Values of bulk modulus, longitudinal speed of sound and maximum zone-centre phonon frequency without LO shift for crystals that contain tin

Each row holds one of 10 crystals that contain tin. The columns give bulk modulus, longitudinal speed of sound and maximum zone-centre phonon frequency without LO shift. The values come from calculations with MACE-MPA-0 in MACE. Whether these crystals can all be made is not shown by such calculations. Some are purely hypothetical.

```json
[
  {"crystal": "Mg2In2HgSn", "structure": "Pm", "bulk modulus (GPa)": 38, "longitudinal speed of sound (km/s)": 2.623, "max. phonon at Γ, no LO shift (cm⁻¹)": 186},
  {"crystal": "SnS2", "structure": "Fd-3m", "bulk modulus (GPa)": 42, "longitudinal speed of sound (km/s)": 4.254, "max. phonon at Γ, no LO shift (cm⁻¹)": 316},
  {"crystal": "Mg3Sn", "structure": "P6_3/mmc", "bulk modulus (GPa)": 42, "longitudinal speed of sound (km/s)": 4.148, "max. phonon at Γ, no LO shift (cm⁻¹)": 215},
  {"crystal": "FeSn2", "structure": "P4/mmm", "bulk modulus (GPa)": 52, "longitudinal speed of sound (km/s)": 3.306, "max. phonon at Γ, no LO shift (cm⁻¹)": 175},
  {"crystal": "Ge7Sn", "structure": "P-43m", "bulk modulus (GPa)": 65, "longitudinal speed of sound (km/s)": 4.528, "max. phonon at Γ, no LO shift (cm⁻¹)": 252},
  {"crystal": "ZnSnO2", "structure": "C2/m", "bulk modulus (GPa)": 68, "longitudinal speed of sound (km/s)": 3.945, "max. phonon at Γ, no LO shift (cm⁻¹)": 547},
  {"crystal": "Si5GeSn2", "structure": "Cmm2", "bulk modulus (GPa)": 69, "longitudinal speed of sound (km/s)": 5.326, "max. phonon at Γ, no LO shift (cm⁻¹)": 385},
  {"crystal": "CoCu2AuSn4", "structure": "P2/m", "bulk modulus (GPa)": 78, "longitudinal speed of sound (km/s)": 3.629, "max. phonon at Γ, no LO shift (cm⁻¹)": 209},
  {"crystal": "CoRuSn4", "structure": "P4/mmm", "bulk modulus (GPa)": 94, "longitudinal speed of sound (km/s)": 3.958, "max. phonon at Γ, no LO shift (cm⁻¹)": 169},
  {"crystal": "Sr2RuSnO6", "structure": "C2/m", "bulk modulus (GPa)": 141, "longitudinal speed of sound (km/s)": 5.749, "max. phonon at Γ, no LO shift (cm⁻¹)": 668}
]
```

The maximum zone-centre phonon frequency without LO shift ranges from 169 cm⁻¹ for CoRuSn4 to 668 cm⁻¹ for Sr2RuSnO6. The maximum zone-centre phonon frequency without LO shift and the longitudinal speed of sound tend to rise together in this table. Compare ZnSnO2 with Ge7Sn. The maximum zone-centre phonon frequency without LO shift of ZnSnO2 is higher: 547 cm⁻¹ against 252 cm⁻¹. The longitudinal speed of sound of ZnSnO2 is lower: 3.945 km/s against 4.528 km/s.